Sheets that contain tellurium: mean nearest-neighbour distance and energy above the bulk

The table lists the mean nearest-neighbour distance and energy above the bulk of 16 sheets that contain tellurium, calculated with PBE+D3(BJ) in VASP 6.6.1.

| crystal | form | mean nearest-neighbour distance (Å) | energy above the bulk (J/m²) |
|---|---|---|---|
| ZrMo3Te5Se3 | 2 layers | 2.650 | 0.635 |
| ZrTe2 | 3 layers | 2.890 | 0.605 |
| TaIrTe4 | single layer | 2.702 | 0.602 |
| CdMoTeO6 | 2 layers | 1.877 | 0.529 |
| PtSnTeSeS2 | 2 layers | 2.537 | 0.511 |
| W2Mo2Te3S5 | 2 layers | 2.477 | 0.501 |
| Bi4AsTe4Cl | 2 layers | 3.026 | 0.464 |
| InBiSb2Te6 | single layer | 2.991 | 0.460 |
| InBiSb4Te9 | single layer | 2.999 | 0.456 |
| BiAsTeSe2 | 3 layers | 2.805 | 0.443 |
| ScVTe10 | single layer | 2.831 | 0.380 |
| GaTlGe2Te2 | single layer | 2.613 | 0.355 |
| Zn2Sn2Te3Se3 | single layer | 2.597 | 0.352 |
| Cu2TeSe2S2 | single layer | 2.369 | 0.344 |
| GaIn2Te4 | 2 layers | 2.783 | 0.344 |
| In2TeSe | single layer | 2.755 | 0.314 |

The mean nearest-neighbour distance varies without clear dependence on the energy above the bulk in this table. For the 3 crystals that contain molybdenum, the mean energy above the bulk is 0.555 J/m². For the remaining crystals it is 0.433 J/m².